For 20 crystals of space group Cm, the minimum direct gaps were calculated with revTPSS using VASP, and the results are collected in the following table. Structural relaxation was done separately, with PBEsol, before the properties were calculated. The column for mean atomic mass comes from the chemical formula alone and not from the calculations.

```
crystal	mean atomic mass (u)	minimum direct gap (eV)
NaLi7O4	11.3	4.3
Y3AlO6	39.0	4.1
Ga2SiGeO7	32.0	2.9
AlGa3O6	33.2	2.9
In2SiGeO7	40.2	2.7
Sc2Al3BN6	22.1	2.1
AlGaIn2O6	42.2	1.9
Al2AsN	35.7	1.8
AlIn3O6	46.7	1.8
MgZnO2	30.4	1.8
AlGa4As2P3	54.9	1.7
Sc3GaIn2N6	43.2	1.6
GaIn2B3N6	34.7	1.4
Nb2B2SO7	29.3	1.3
Hg4Pb4SeS7	120.9	1.2
Ga4InAs2P3	63.6	1.1
GaIn2Sb3N6	62.4	0.9
YSc2InN4	43.7	0.7
ScGa2In3N6	51.1	0.7
Ga5SbAs4	77.0	0.3
```

As a rule, though not without exceptions, the crystals whose mean atomic mass is higher are those whose minimum direct gap is smaller. Not every pair follows this rule. With 40.2 u against 29.3 u, In2SiGeO7 has a higher mean atomic mass than Nb2B2SO7, but its minimum direct gap is larger: 2.7 eV compared with 1.3 eV. The 9 crystals that contain oxygen have a mean minimum direct gap of 2.6 eV, compared with 1.2 eV for the others. The largest minimum direct gap in the table belongs to NaLi7O4 (4.3 eV), while Ga5SbAs4 has the smallest (0.3 eV).